# Point defects in crystals that contain niobium: change in volume per atom, distance to the site's neighbours, density of states near the Fermi level and substitution energy

For 13 point defects in crystals that contain niobium, the change in volume per atom, distance to the site's neighbours, density of states near the Fermi level and substitution energy were calculated with r2SCAN. The calculations were run in VASP, and the results are collected in the table below.

```
crystal    crystal structure                      defect  change in volume (%)  mean distance to neighbours (Å)  DOS within 0.4 eV of the Fermi level (states/eV per atom)  substitution energy (eV)
Nb2C                    Pnma   N-doped, cell of 24 atoms                 -0.56                             2.19                                                       0.34                     -1.35
TaNb3N4                   Cm   O-doped, cell of 24 atoms                  0.13                             2.25                                                       0.12                     -1.04
TaNb2C3                P-3m1  Ti-doped, cell of 24 atoms                 -0.73                             2.22                                                       0.33                     -0.91
Zr2TaNbN4               Pmm2  Ti-doped, cell of 32 atoms                 -0.51                             2.20                                                       0.35                     -0.87
Nb2PC               P6_3/mmc   S-doped, cell of 32 atoms                  0.08                             2.61                                                       0.35                     -0.19
Nb3Al                  Pm-3n  Sn-doped, cell of 32 atoms                  0.91                             2.96                                                       1.18                      0.04
NbSiAs                P4/nmm  Ge-doped, cell of 24 atoms                  0.61                             2.60                                                       0.23                      0.44
NbAlRu2              Heusler  Ga-doped, cell of 32 atoms                  0.02                             2.68                                                       0.07                      0.65
TaNbC                   P3m1   W-doped, cell of 27 atoms                 -0.75                             2.16                                                       0.32                      0.78
TaNbCo6                Fm-3m  Mo-doped, cell of 32 atoms                 -0.54                             2.51                                                       0.82                      0.91
Nb6AlGa                 Pm-3  Pb-doped, cell of 32 atoms                  1.54                             2.99                                                       1.15                      1.12
Nb4CoP                P4/mcc  Te-doped, cell of 24 atoms                  3.44                             2.75                                                       0.78                      3.18
NbN                NiAs type  In-doped, cell of 36 atoms                  1.15                             2.32                                                       0.26                      4.90
```

A larger change in volume per atom usually goes together with a larger distance to the site's neighbours in this table. In-doped NbN and Ga-doped NbAlRu2 run against this tendency. In-doped NbN has the larger change in volume per atom (1.15 % against 0.02 %), yet its distance to the site's neighbours is smaller (2.32 Å against 2.68 Å). O-doped TaNb3N4 and Mo-doped TaNbCo6 likewise do not follow the tendency. With 0.13 %, O-doped TaNb3N4 has a larger change in volume per atom than Mo-doped TaNbCo6, which reaches -0.54 %. The distance to the site's neighbours of O-doped TaNb3N4 is nonetheless smaller, at 2.25 Å against 2.51 Å. Among the 5 entries that contain tantalum, the mean change in volume per atom is -0.48 %. Among the other entries, it is 0.90 %. The change in volume per atom ranges from -0.75 % for W-doped TaNbC to 3.44 % for Te-doped Nb4CoP. The defects carry no charge. Their energies are for exchange of atoms with the pure elements.